## Crystals that contain aluminium: minimum direct gaps

Calculations with r2SCAN in GPAW 26.7.0 supplied the minimum direct gaps for the 10 crystals that contain aluminium listed here. The geometries were not optimised in these calculations but taken from an earlier relaxation with PBE. Mean atomic masses follow from the chemical formulas and are therefore not computed quantities.

| crystal | minimum direct gap (eV) | mean atomic mass (u) |
|---|---|---|
| AlInBN3 (P3m1) | 1.2 | 32.4 |
| GaAl3N4 (P-43m) | 4.0 | 25.8 |
| Al5GaN6 (R3) | 4.3 | 24.1 |
| Al2AsP (P3m1) | 2.4 | 40.0 |
| Al2GaInP4 (Pm) | 1.7 | 45.3 |
| AlInSe3 (R32) | 0.6 | 75.7 |
| YAlO3 (R-3c) | 5.7 | 32.8 |
| AlBAs2 (P3m1) | 0.5 | 46.9 |
| TaMnAlCo (F-43m) | 0.5 | 80.5 |
| NaAlH4 (I4_1/a) | 5.4 | 9.0 |

Although their mean atomic masses are almost equal (32.4 u for AlInBN3, 32.8 u for YAlO3), the two differ markedly in minimum direct gap, at 1.2 eV and 5.7 eV. Where the mean atomic mass is higher, the minimum direct gap is generally smaller. The tendency does not hold everywhere. For Al2AsP, the mean atomic mass is 40.0 u, above the 32.4 u of AlInBN3, but the minimum direct gap of Al2AsP, 2.4 eV, is larger than that of AlInBN3, 1.2 eV. Averaged over the 3 crystals that contain indium, the minimum direct gap is 1.2 eV. For the remainder, the average is 3.3 eV.